## Computed lattice parameter c, formation energy and shear modulus of crystals of space group I4_1/a

Calculations with PBEsol in VASP 6.6.1 were carried out for 9 crystals of space group I4_1/a. The table lists the resulting lattice parameter c, formation energy and shear modulus.

```json
[
  {"crystal": "BaWO4", "c (Å)": 12.53, "formation energy (eV/atom)": -2.701, "shear modulus (GPa)": 25.27},
  {"crystal": "InAsO4", "c (Å)": 11.13, "formation energy (eV/atom)": -1.454, "shear modulus (GPa)": 51.23},
  {"crystal": "NaIO4", "c (Å)": 11.72, "formation energy (eV/atom)": -0.770, "shear modulus (GPa)": 16.17},
  {"crystal": "SrMoO4", "c (Å)": 11.91, "formation energy (eV/atom)": -2.642, "shear modulus (GPa)": 33.64},
  {"crystal": "ZrSiO4", "c (Å)": 10.46, "formation energy (eV/atom)": -3.209, "shear modulus (GPa)": 110.01},
  {"crystal": "LaAsO4", "c (Å)": 11.76, "formation energy (eV/atom)": -2.458, "shear modulus (GPa)": 51.77},
  {"crystal": "MoPbO4", "c (Å)": 11.96, "formation energy (eV/atom)": -1.887, "shear modulus (GPa)": 26.51},
  {"crystal": "BiAsO4", "c (Å)": 11.65, "formation energy (eV/atom)": -1.393, "shear modulus (GPa)": 46.63},
  {"crystal": "TlTcO4", "c (Å)": 12.77, "formation energy (eV/atom)": -1.431, "shear modulus (GPa)": 8.49}
]
```

In most cases, the crystals with the higher shear modulus showed the smaller lattice parameter c. The trend did not hold for SrMoO4 compared with NaIO4. Although SrMoO4 had the higher shear modulus (33.64 GPa versus 16.17 GPa), its lattice parameter c (11.91 Å) was larger than that of NaIO4 (11.72 Å).